Heat capacity at 300 K, elastic constant C13 and bulk modulus across a set of crystals that contain gallium

We calculated the heat capacity at 300 K, elastic constant C13 and bulk modulus of 12 crystals that contain gallium with PET-OMAD-S, using UPET 0.3.1. The results are shown in the table below.

| crystal | isobaric heat capacity at 300 K (J/(K·mol of atoms)) | C13 (GPa) | bulk modulus (GPa) |
|---|---|---|---|
| ZnGaInSe4 (I-4) | 24.2 | 26.18 | 37.34 |
| Ga3InSb4 (P-4m2) | 24.0 | 35.63 | 45.98 |
| GaAgSe2 (I-42d) | 24.0 | 48.86 | 56.79 |
| Ga3AlAs4 (P-4m2) | 23.1 | 48.02 | 64.39 |
| Ga3SbP2 (I-4m2) | 22.8 | 48.77 | 65.56 |
| GaIn2P3 (I-4m2) | 22.5 | 53.74 | 69.01 |
| AlGa2SbP2 (I-4m2) | 22.3 | 51.38 | 67.68 |
| AlGa2InP4 (P-4m2) | 21.9 | 58.26 | 75.24 |
| AlGa2InP4 (I-42m) | 21.9 | 58.95 | 75.73 |
| Ga3AsN2 (I-4m2) | 20.5 | 97.22 | 123.10 |
| SrGa2H2 (P-3m1) | 17.7 | 19.74 | 45.83 |
| GaAlN2 (P-4m2) | 16.7 | 146.00 | 188.23 |

The heat capacity at 300 K spans a range from 16.7 J/(K·mol of atoms) for GaAlN2 up to 24.2 J/(K·mol of atoms) for ZnGaInSe4. These are the lowest and highest values in the table. There is a tendency in the table: where the heat capacity at 300 K is higher, the bulk modulus is usually lower. It is a tendency, not a strict law, so some crystals may not follow it. GaIn2P3 does not follow this pattern. Its heat capacity at 300 K of 22.5 J/(K·mol of atoms) is higher than the 17.7 J/(K·mol of atoms) of SrGa2H2, yet its bulk modulus, 69.01 GPa, is higher than that of SrGa2H2 (45.83 GPa).